Calculations with MACE-MPA-0 in MACE were carried out for 14 crystals of four elements, and the resulting density and volume per atom are tabulated below. The column of mean atomic masses was derived from the formulas, not from the calculations.

| crystal | structure | density (g/cm³) | volume per atom (Å³) | mean atomic mass (u) |
|---|---|---|---|---|
| ScAl4BN6 | P3m1 | 3.26 | 10.519 | 20.6 |
| Li2TaAsO6 | P4/m | 5.71 | 10.634 | 36.6 |
| MnCoNi9Pt | P4mm | 10.02 | 11.562 | 69.8 |
| TiTa2NbO8 | Immm | 7.41 | 11.770 | 52.6 |
| La3Ti2AlO9 | P-3m1 | 6.35 | 11.916 | 45.6 |
| BaMgC2O6 | R-3c | 3.64 | 12.831 | 28.2 |
| CoPtRuSi6 | Cmmm | 6.53 | 14.789 | 58.2 |
| Al8Cu2PtRu | C222 | 5.73 | 15.438 | 53.3 |
| K3NaCr2O8 | P-3m1 | 2.62 | 16.866 | 26.6 |
| HgSiPN | P3m1 | 6.37 | 17.824 | 68.4 |
| ScTaSbP | P6_3mc | 7.99 | 19.678 | 94.7 |
| Y4Pt4Ge3Sn | P-43m | 8.85 | 23.037 | 122.7 |
| CaAl2SiPb | P3m1 | 4.50 | 24.288 | 65.9 |
| BiSb3Te4Se2 | Imm2 | 6.69 | 30.864 | 124.3 |

Of the crystals listed, BiSb3Te4Se2 has the largest volume per atom (30.864 Å³), while ScAl4BN6 has the smallest volume per atom (10.519 Å³). As a rule, though not without exceptions, the mean atomic mass is higher for those crystals whose volume per atom is larger. If K3NaCr2O8 is compared with MnCoNi9Pt, the tendency is seen to be reversed. The volume per atom of K3NaCr2O8 (16.866 Å³) is larger than that of MnCoNi9Pt (11.562 Å³), whereas its mean atomic mass (26.6 u) is lower than that of MnCoNi9Pt (69.8 u).